This table holds estimated Vickers hardness and elastic constant C33 for 13 crystals that contain aluminium, all calculated in the unnamed plane-wave code at the PBEsol level.

```
crystal,structure,estimated Vickers hardness (GPa),C33 (GPa)
Al2AsP,P-4m2,6.4,117.34
Al2In4Sb5P,P3m1,3.5,99.01
Al6SbAs5,P3m1,5.6,134.29
Al2Ga3SbP4,R3m,6.1,152.24
Al2Ga3BN6,P3m1,19.3,450.18
Al5Sb4As,I-4,4.6,85.23
AlIn3P3N,P3m1,5.2,156.08
Al2InAs2P,I-4m2,5.4,99.67
Al3InBAs5,R3m,5.5,159.42
AlIn3As3N,P3m1,4.2,133.65
AlGa3In2N6,P31m,12.9,323.06
Al3B2AsP4,R3m,8.6,246.21
AlIn5N6,P31m,9.4,248.60
```

A higher estimated Vickers hardness generally goes with a higher elastic constant C33, though not in every case. An exception: Al2AsP has a higher estimated Vickers hardness than AlIn3P3N (6.4 GPa, 5.2 GPa), while its elastic constant C33 of 117.34 GPa is lower than the 156.08 GPa of AlIn3P3N. The highest elastic constant C33 in the table belongs to Al2Ga3BN6 (450.18 GPa), the lowest to Al5Sb4As (85.23 GPa). For the 3 crystals that contain gallium, the mean elastic constant C33 comes to 308.49 GPa. The other crystals give 147.95 GPa.